The data set covers 17 crystals of two elements. For each of them it gives the Debye temperature, Poisson's ratio, bulk modulus and longitudinal speed of sound, calculated with PET-OMAD-S using UPET 0.3.1.

| crystal | elastic Debye temperature (K) | Poisson's ratio | bulk modulus (GPa) | longitudinal speed of sound (km/s) |
|---|---|---|---|---|
| NiH (rock salt) | 656 | 0.31 | 240.3 | 6.88 |
| ZrSi (Pnma) | 505 | 0.22 | 133.2 | 6.65 |
| IrRu (P-3m1) | 453 | 0.27 | 347.6 | 5.81 |
| CrMo (CsCl type) | 442 | 0.34 | 256.2 | 6.38 |
| TaP (WC type) | 418 | 0.26 | 198.3 | 5.53 |
| Al2Cu (I4/mcm) | 385 | 0.34 | 101.3 | 5.74 |
| SiGe (rock salt) | 366 | 0.31 | 88.7 | 5.39 |
| HfN (zinc blende) | 355 | 0.33 | 194.1 | 5.14 |
| V2Pd (P4/nmm) | 344 | 0.38 | 187.9 | 5.48 |
| Si5Sn3 (Pm) | 313 | 0.29 | 63.6 | 5.05 |
| GeO2 (I-42d) | 307 | 0.20 | 26.4 | 3.85 |
| Mg5Cd (P-62m) | 304 | 0.29 | 39.0 | 4.66 |
| CoBi (NiAs type) | 270 | 0.29 | 114.6 | 3.91 |
| Cu2Pt (Immm) | 268 | 0.38 | 187.9 | 4.24 |
| InP (WC type) | 242 | 0.35 | 70.3 | 4.19 |
| CaSn (Cmcm) | 239 | 0.26 | 38.5 | 3.89 |
| PbBi (P4/mmm) | 98 | 0.41 | 49.9 | 2.33 |

The highest longitudinal speed of sound in the table belongs to NiH, at 6.88 km/s, and the lowest to PbBi, at 2.33 km/s. As a tendency, longitudinal speed of sound and Debye temperature rise together. Entries with a higher longitudinal speed of sound generally show a higher Debye temperature. One exception is Cu2Pt: its longitudinal speed of sound is higher than that of GeO2 (4.24 km/s against 3.85 km/s), yet its Debye temperature is lower, at 268 K against 307 K.